**Maximum zone-centre phonon frequency without LO shift, minimum direct gap, birefringence and volume per atom for a set of crystals that contain nitrogen**

Calculations with r2SCAN+D3(BJ) in the unnamed plane-wave code supply the maximum zone-centre phonon frequency without LO shift, minimum direct gap, birefringence and volume per atom of 9 crystals that contain nitrogen, and these values make up the table below.

| crystal | structure | max. phonon at Γ, no LO shift (cm⁻¹) | minimum direct gap (eV) | birefringence, extraordinary less ordinary index | volume per atom (Å³) |
|---|---|---|---|---|---|
| BN | zinc blende | 1052.3 | 9.62 | 0.00 | 5.8 |
| AlN | wurtzite | 747.1 | 4.96 | 0.05 | 10.3 |
| Mg2SiGeN4 | I-4 | 836.5 | 4.20 | 0.07 | 11.0 |
| CuBC4N4 | P-43m | 2320.8 | 3.61 | 0.00 | 15.5 |
| GeN2 | Pa-3 | 993.3 | 3.54 | 0.00 | 8.5 |
| CdCN2 | R-3m | 2051.8 | 2.83 | 0.65 | 13.1 |
| CuCSN | P6_3mc | 2212.7 | 2.71 | 0.58 | 16.6 |
| CuPN2 | I-42d | 1027.5 | 2.38 | −0.03 | 9.4 |
| CuSeCN | P6_3mc | 2199.4 | 2.18 | 0.45 | 19.1 |

In most cases, the crystals whose birefringence is higher are also those whose volume per atom is larger. One exception is BN. Its birefringence of 0.00 exceeds the -0.03 of CuPN2, while its volume per atom, at 5.8 Å³, is smaller than that of CuPN2, at 9.4 Å³. A second exception is found in AlN and CuBC4N4: AlN has the higher birefringence (0.05 against 0.00), yet its volume per atom of 10.3 Å³ is smaller than that of CuBC4N4, which is 15.5 Å³. Grouping the table, we obtain a mean birefringence of 0.42 for the 4 crystals that contain carbon and of 0.02 for all others.

Calculations of this kind leave open whether every one of these crystals can be made, and some of them exist only on paper.